Here you will find calculated values of the gap between filled and empty levels and defect formation energy for 10 point defects in crystals that contain gallium. The calculations were done with PBE+D3(BJ) in VASP.

| crystal | crystal structure | defect | gap between filled and empty levels (eV) | defect formation energy (eV) |
|---|---|---|---|---|
| Ga4TeSe2S | P3m1 | Se-on-Te antisite, cell of 32 atoms | 0.6 | -0.74 |
| GaIn3Se4 | P3m1 | O interstitial, cell of 33 atoms | 0.5 | -0.68 |
| Ga2TeSe | P-6m2 | Se-on-Te antisite, cell of 32 atoms | 0.2 | -0.57 |
| Ga2SeS | P-6m2 | Se-on-S antisite, cell of 72 atoms | 1.0 | 0.28 |
| Ga2In2TeSe3 | P3m1 | Te-on-Se antisite (site 3 of 3), cell of 32 atoms | 0.1 | 0.40 |
| Ga4TeSeS2 | P3m1 | Ga-on-Te antisite, cell of 32 atoms | 0.0 | 1.63 |
| Ga4TeSe3 | P3m1 | H interstitial, cell of 33 atoms | 0.0 | 1.65 |
| Ga3InSe4 | P3m1 | In interstitial, cell of 33 atoms | 0.0 | 1.96 |
| Ga4Te2SeS | P3m1 | Ga-on-Te antisite (site 1 of 2), cell of 32 atoms | 0.0 | 2.05 |
| Ga8Se7S | P1 | Ga vacancy (site 1 of 8), cell of 31 atoms | 0.0 | 2.23 |

The defect formation energy ranges from -0.74 eV for the Se-on-Te antisite in Ga4TeSe2S to 2.23 eV for the Ga vacancy in Ga8Se7S. Crystals with a larger gap between filled and empty levels mostly have a lower defect formation energy, though not in every case. The Se-on-S antisite in Ga2SeS and the O interstitial in GaIn3Se4 go against this tendency. The gap between filled and empty levels of the Se-on-S antisite in Ga2SeS (1.0 eV) is larger than that of the O interstitial in GaIn3Se4 (0.5 eV), yet its defect formation energy (0.28 eV) is higher than the defect formation energy of the O interstitial in GaIn3Se4 (-0.68 eV).